Each row is one of 15 point defects in crystals that contain tin. The columns give density of states near the Fermi level, distance to the site's neighbours and change in volume per atom. Every value was calculated with LDA, using VASP.

```
crystal    crystal structure                                                                defect  DOS within 0.4 eV of the Fermi level (states/eV per atom)  mean distance to neighbours (Å)  change in volume (%)
Ge3Sn                    R3m  Si-doped, +0.5% biaxial strain in the (0001) plane, cell of 28 atoms                                                       0.09                            2.462                 -0.25
SiGe2Sn                 P3m1                                            Ga-doped, cell of 36 atoms                                                       0.11                            2.392                 -1.53
Ge5Sn                   P3m1                                            In-doped, cell of 24 atoms                                                       0.11                            2.559                 -0.43
Si5Sn3                   R3m                    8.33% Sb, +1.6% biaxial strain in the (0001) plane                                                       0.12                            2.677                 -0.45
Mg2SnPCl3             P4/mmm                                             S-doped, cell of 28 atoms                                                       0.14                            2.740                  1.36
SiGe3Sn2                P3m1                                            Sb-doped, cell of 24 atoms                                                       0.16                            2.651                  0.73
Si2GeSn                 P3m1                                                                25% Mg                                                       0.19                            2.542                 -2.94
CuSn               NiAs type                                                              12.5% Au                                                       0.32                            2.714                  3.17
SiGeSn2                 Pmm2                       25% As, +0.5% biaxial strain in the (001) plane                                                       0.33                            2.588                 -3.08
AuSn               NiAs type                                                                25% Pd                                                       0.34                            2.731                 -3.89
CuAu2Sn3              Cmc2_1                                                              16.7% As                                                       0.36                            2.738                 -1.96
PtSn2               fluorite                                            Au-doped, cell of 24 atoms                                                       0.38                            2.838                  1.25
In3Ag3Sn2               P3m1                                            Zn-doped, cell of 32 atoms                                                       0.39                            3.227                 -1.41
AgAu2Sn                P-6m2                                            Bi-doped, cell of 32 atoms                                                       0.46                            2.868                  0.64
Zr3Ag3Sn2               P4mm                                                              12.5% Al                                                       0.49                            2.935                 -0.85
```

At the top of the change in volume per atom range is CuSn with 12.5% Au, with 3.17 %. At the bottom is AuSn with 25% Pd, with -3.89 %. There is no clear pattern between the distance to the site's neighbours and the change in volume per atom in this data.